Calculated change in volume per atom and distance to the site's neighbours of point defects in crystals that contain gallium

Calculated values of change in volume per atom and distance to the site's neighbours are given below for 16 point defects in crystals that contain gallium. All calculations were performed with PBE in VASP.

| crystal | crystal structure | defect | change in volume (%) | mean distance to neighbours (Å) |
|---|---|---|---|---|
| AlGaSbAs | R3m | O-doped, cell of 28 atoms | −3.1 | 2.2534 |
| Ga5In3N8 | P3m1 | 16.7% Zn | −1.9 | 2.0390 |
| GaAl3N4 | P3m1 | 25% Si | −0.4 | 1.8663 |
| GaIn2As3 | P3m1 | Cd-doped, cell of 24 atoms | −0.4 | 2.6464 |
| GaInAs2 | P-4m2 | 6.25% Ge | 0.1 | 2.5510 |
| GaN | wurtzite | Mn-doped, cell of 36 atoms | 0.1 | 1.9861 |
| GaSb | R3m | Si-doped, −1.5% biaxial strain in the (111) plane, cell of 32 atoms | 0.4 | 2.6471 |
| GaP | I-4m2 | Se-doped, +2.4% biaxial strain in the (001) plane, cell of 32 atoms | 0.7 | 2.5799 |
| Al3Ga2N5 | R-3m | 25% Mg | 0.8 | 2.1874 |
| GaIn5As6 | Pm | 8.33% Se | 1.4 | 2.7706 |
| GaInSbAs | R3m | Pb-doped, cell of 28 atoms | 1.5 | 2.8550 |
| GaBP2 | P-4m2 | 25% Cd | 2.3 | 2.4203 |
| Ga2Se3 | Cc | 25% Si | 2.6 | 2.3781 |
| ZnAlGaO4 | R3m | 25% N | 3.2 | 1.8341 |
| GaCuPCl | I2_12_12_1 | 25% Si | 6.6 | 2.1727 |
| ScGaN2 | R-3m | 25% Si | 16.7 | 2.7621 |

Across the table, the change in volume per atom shows no clear dependence on the distance to the site's neighbours. Averaged over the 4 crystals that contain aluminium, the distance to the site's neighbours is 2.0353 Å. The remaining crystals average 2.4840 Å. The largest distance to the site's neighbours in the table is found for Pb-doped GaInSbAs (2.8550 Å), the smallest for ZnAlGaO4 with 25% N (1.8341 Å).